The following values of maximum zone-centre phonon frequency without LO shift, mean nearest-neighbour distance and bulk modulus for 13 crystals of space group P4_2/mmc are calculated, not measured. The calculations used PBEsol as implemented in the unnamed plane-wave code.

| crystal | max. phonon at Γ, no LO shift (cm⁻¹) | mean nearest-neighbour distance (Å) | bulk modulus (GPa) |
|---|---|---|---|
| BaSrHfTiO6 | 849.05 | 2.1542 | 175.88 |
| BaSrHfSnO6 | 815.29 | 2.2217 | 163.55 |
| BaSrHfPbO6 | 778.56 | 2.2439 | 146.37 |
| NiO | 671.21 | 1.8619 | 211.24 |
| LiPbP | 590.56 | 2.5343 | 39.12 |
| CuO | 538.80 | 1.9274 | 164.39 |
| TiPtMo2 | 346.37 | 2.5456 | 249.86 |
| NbPtMo2 | 318.97 | 2.5773 | 265.23 |
| SrAgAs | 306.92 | 2.6436 | 40.08 |
| AgGeAs | 280.93 | 2.5463 | 68.30 |
| AgSnAs | 279.09 | 2.6061 | 51.28 |
| TaPtMo2 | 269.50 | 2.5725 | 271.63 |
| TaW3 | 248.58 | 2.6115 | 288.36 |

The highest bulk modulus here belongs to TaW3 (288.36 GPa), and the lowest to LiPbP (39.12 GPa). Knowing the maximum zone-centre phonon frequency without LO shift of a crystal in this set gives little indication of its bulk modulus. Averaged over the 3 crystals that contain arsenic, the bulk modulus is 53.22 GPa, compared with 197.56 GPa for the others.